# Calculated volume per atom, Fermi velocity and degree of spin polarisation near the Fermi level of crystals of two elements

We report the volume per atom, Fermi velocity and degree of spin polarisation near the Fermi level of 13 crystals of two elements. Every value results from a calculation with r2SCAN in VASP.

| crystal | structure | volume per atom (Å³) | mean Fermi velocity (×10⁵ m/s) | degree of spin polarisation (%) |
|---|---|---|---|---|
| GdPt3 | Cu3Au type | 17.5 | 4.3 | 1 |
| MnRu | Imma | 13.8 | 3.6 | 18 |
| NbCo | WC type | 14.4 | 3.3 | 33 |
| MnCd | CsCl type | 18.2 | 8.2 | 41 |
| NiPt | R-3m | 13.4 | 5.4 | 44 |
| MnCo3 | R-3m | 11.5 | 4.8 | 50 |
| FeAg3 | Fm-3m | 16.3 | 4.5 | 60 |
| NiAg | R-3m | 13.9 | 4.0 | 63 |
| VRh | CsCl type | 14.0 | 3.3 | 78 |
| FeSe | rock salt | 18.1 | 1.7 | 82 |
| TmAl3 | Cu3Au type | 18.5 | 1.7 | 84 |
| TmAs | rock salt | 24.2 | 1.2 | 90 |
| ZrCo3 | Cu3Au type | 12.9 | 2.7 | 92 |

ZrCo3 has the highest degree of spin polarisation near the Fermi level in the table (92 %), and GdPt3 has the lowest degree of spin polarisation near the Fermi level (1 %). A higher Fermi velocity mostly goes with a lower degree of spin polarisation near the Fermi level in this set. The trend does not hold for MnCo3 and MnRu. Although the Fermi velocity of MnCo3 is higher (4.8 ×10⁵ m/s against 3.6 ×10⁵ m/s), its degree of spin polarisation near the Fermi level is higher (50 % against 18 %). FeAg3 and NbCo form another exception. FeAg3 has the higher Fermi velocity (4.5 ×10⁵ m/s versus 3.3 ×10⁵ m/s), yet its degree of spin polarisation near the Fermi level is higher (60 % versus 33 %). Averaged over the 3 crystals that contain manganese, the degree of spin polarisation near the Fermi level is 36 %. The other crystals give a mean of 63 %.